### Crystals that contain aluminium: longitudinal speed of sound and formation energy

This entry gives longitudinal speed of sound and formation energy for 9 crystals that contain aluminium. The values come from PBE calculations in the unnamed plane-wave code. The column for mean atomic mass is not computed. It is taken from the chemical formula.

| crystal | longitudinal speed of sound (km/s) | formation energy (eV/atom) | mean atomic mass (u) |
|---|---|---|---|
| Sc4AlN5 (R-3m) | 9.74 | -1.71 | 28 |
| Al2PN (P3m1) | 8.37 | -0.67 | 25 |
| Al3In2N5 (R-3m) | 7.90 | -0.44 | 38 |
| LiAl2Co (Heusler) | 7.16 | -0.38 | 30 |
| LaAl2GaO6 (R3) | 7.09 | -2.69 | 36 |
| LaYAl2O6 (P-3m1) | 6.90 | -3.12 | 38 |
| Zn2CrAl3S8 (R-3m) | 6.57 | -0.97 | 37 |
| AlGaIn4N6 (Cm) | 6.06 | -0.18 | 53 |
| Lu2AlGaO6 (R3) | 5.50 | -2.90 | 54 |

There is a tendency here. Crystals with a higher mean atomic mass usually have a lower longitudinal speed of sound. Compare Al3In2N5 with LaAl2GaO6. Al3In2N5 has the higher mean atomic mass (38 u against 36 u), but its longitudinal speed of sound is higher (7.90 km/s against 7.09 km/s). The 3 crystals that contain gallium have a mean longitudinal speed of sound of 6.22 km/s. The others have a mean longitudinal speed of sound of 7.77 km/s.